The table below lists the formation energy and density of states near the Fermi level of 14 crystals that contain nickel, calculated with PBE in Quantum ESPRESSO 7.5.

```
crystal              formation energy (eV/atom)  DOS within 0.2 eV of the Fermi level (states/eV per atom)
NiCu2Ag (P-3m1)                            0.13                                                        0.6
Al3NiRu (I4mm)                            -0.60                                                        0.3
Al6NiAg (P-6m2)                           -0.01                                                        0.5
Fe2Co2NiPd (P4/mmm)                        0.02                                                        0.9
NiCu4 (C2/m)                               0.01                                                        0.5
Al2NiCu4 (R3m)                            -0.09                                                        0.4
Zn2Ni3Pd3N2 (P4mm)                         0.03                                                        0.6
Ni2SiGe (P4/mmm)                          -0.13                                                        0.5
Ni3PtSi4 (R3)                             -0.35                                                        0.4
MnFeNi2 (P4mm)                             0.04                                                        1.3
AlNi2As (Pmc2_1)                          -0.38                                                        0.4
Al4CoNiPt2 (Pm)                           -0.66                                                        0.4
Ni6PbSb (P4/mmm)                           0.01                                                        0.6
Al6CoNi2 (P-3m1)                          -0.39                                                        0.6
```

- The formation energy ranges from -0.66 eV/atom for Al4CoNiPt2 to 0.13 eV/atom for NiCu2Ag.
- As the density of states near the Fermi level becomes higher, the formation energy mostly becomes higher too, with some exceptions.
- Compare Al6CoNi2 with Al2NiCu4: Al6CoNi2 has the higher density of states near the Fermi level (0.6 states/eV per atom against 0.4 states/eV per atom) but the lower formation energy (-0.39 eV/atom against -0.09 eV/atom).